This table contains the ionisation energy and electron affinity of 9 films that contain phosphorus. All values were obtained from calculations with PBE in CP2K. Structural relaxation had been carried out beforehand with PBEsol, and the resulting structures were used without further change.

| crystal | crystal structure | film | ionisation energy (eV) | electron affinity (eV) |
|---|---|---|---|---|
| SrCaPBr(110) | P4/mmm | 9.2 Å | 3.35 | 2.483 |
| Nb2AsP(010) | Pc | 14.3 Å | 4.08 | 4.038 |
| Hf4P4C(100) | I4/mmm | 9.1 Å | 4.57 | 4.449 |
| In3SbP2(100) | I-4m2 | 6.5 Å | 4.72 | 4.628 |
| InP(110) | zinc blende | 10.4 Å | 5.19 | 4.119 |
| CuP2(001) | P2_1/c | 13.7 Å | 5.34 | 5.226 |
| CsTlP2S6(100) | Imm2 | 7.1 Å | 5.45 | 3.736 |
| GaAlP2(110) | I-42d | 9.6 Å | 5.54 | 4.550 |
| Al2Ga3P4N(11-20) | R3m | 3.7 Å | 5.93 | 3.623 |

The highest ionisation energy in the table belongs to Al2Ga3P4N(11-20), at 5.93 eV, while the lowest is that of SrCaPBr(110), at 3.35 eV. There is no evident relation in this table between the electron affinity of a crystal and its ionisation energy.